Below are 10 point defects in crystals that contain selenium with their density of states near the Fermi level, distance to the site's neighbours and change in volume per atom, all computed with r2SCAN+D3(BJ) using VASP.

| crystal | crystal structure | defect | DOS within 0.4 eV of the Fermi level (states/eV per atom) | mean distance to neighbours (Å) | change in volume (%) |
|---|---|---|---|---|---|
| Ta2Se | P4/nmm | Br-doped, cell of 24 atoms | 0.5 | 3.1170 | 4.0 |
| NbWTe2Se2 | P-6m2 | 25% Sb | 0.4 | 2.9629 | −1.4 |
| Nb2W2Se7S | Pm | 14.3% Sb | 0.3 | 2.9339 | 1.7 |
| PtSe2 | CdI2 type | 16.7% Mg | 0.3 | 2.6470 | −1.5 |
| MoTeSe | Pm | Cl-doped, cell of 24 atoms | 0.3 | 2.6353 | 0.5 |
| Pt3TeSe5 | P3m1 | Ga-doped, cell of 36 atoms | 0.2 | 2.5972 | −0.4 |
| Zr2Pt3Se7S3 | P3m1 | 14.3% As | 0.2 | 2.4686 | −2.0 |
| NbW3SeS7 | P3m1 | P-doped, cell of 36 atoms | 0.3 | 2.4161 | −0.1 |
| ZrPtTeSe3 | P3m1 | S-doped, cell of 24 atoms | 0.2 | 2.4033 | −1.8 |
| Mo4Te5Se3 | Pm | 20% P | 0.3 | 2.3963 | −6.3 |

Of all entries, Br-doped Ta2Se reaches the largest change in volume per atom, 4.0 %, while Mo4Te5Se3 with 20% P has the smallest change in volume per atom, −6.3 %. On the whole, the change in volume per atom is larger for crystals whose distance to the site's neighbours is larger. The tendency fails for NbWTe2Se2 with 25% Sb compared with Cl-doped MoTeSe. Its distance to the site's neighbours is larger (2.9629 Å against 2.6353 Å), but its change in volume per atom is smaller (−1.4 % against 0.5 %). With almost equal distances to the site's neighbours, 2.4161 Å for P-doped NbW3SeS7 and 2.3963 Å for Mo4Te5Se3 with 20% P, the two crystals still differ clearly in change in volume per atom: −0.1 % against −6.3 %.